The table below gives the band gap, ionisation energy and electron affinity of 15 films that contain indium, calculated with revTPSS in VASP. The structures were not relaxed in these calculations but had been relaxed with PBEsol before.

```
crystal,crystal structure,film,band gap (eV),ionisation energy (eV),electron affinity (eV)
YSc2InN4(100),I-4m2,4.6 Å,1.08,3.5,2.412
LiInSe2(110),I-42d,4.2 Å,2.54,6.0,3.486
In2AsP(11-20),P3m1,8.4 Å,1.47,5.3,3.780
GaInSb2(11-20),–,"9 Å, Sb at the surface",0.95,4.8,3.822
Ga2In2Sb3As(11-20),–,"9 Å, As at the surface",1.06,4.9,3.836
In3AsP2(11-20),P3m1,8.4 Å,1.27,5.1,3.842
Ga3In2SbAs4(010),Cm,8.4 Å,0.98,4.9,3.914
InAs(110),–,"9 Å, As at the surface",0.99,4.9,3.939
AlGaInSb3(11-20),P3m1,8.9 Å,0.71,4.7,3.991
Al2InAsP2(11-20),P3m1,8.0 Å,1.24,5.4,4.178
Al2InAs2P(100),I-4m2,8.1 Å,0.99,5.2,4.222
In2TeS(100),Pmn2_1,8.4 Å,1.01,5.3,4.330
InAgS2(110),I-42d,8.2 Å,1.36,5.8,4.458
In3Sb2P(010),Imm2,6.7 Å,0.27,4.8,4.518
GaIn2As2P(010),Cm,6.2 Å,0.40,5.0,4.641
```

The ionisation energy and the band gap tend to rise together: crystals with a higher ionisation energy mostly show a larger band gap. An exception can be seen in GaIn2As2P(010), whose ionisation energy (5.0 eV) is higher than that of YSc2InN4(100) (3.5 eV), while its band gap (0.40 eV) is smaller than that of YSc2InN4(100) (1.08 eV). The band gap is largest for LiInSe2(110) and smallest for In3Sb2P(010), at 2.54 eV and 0.27 eV.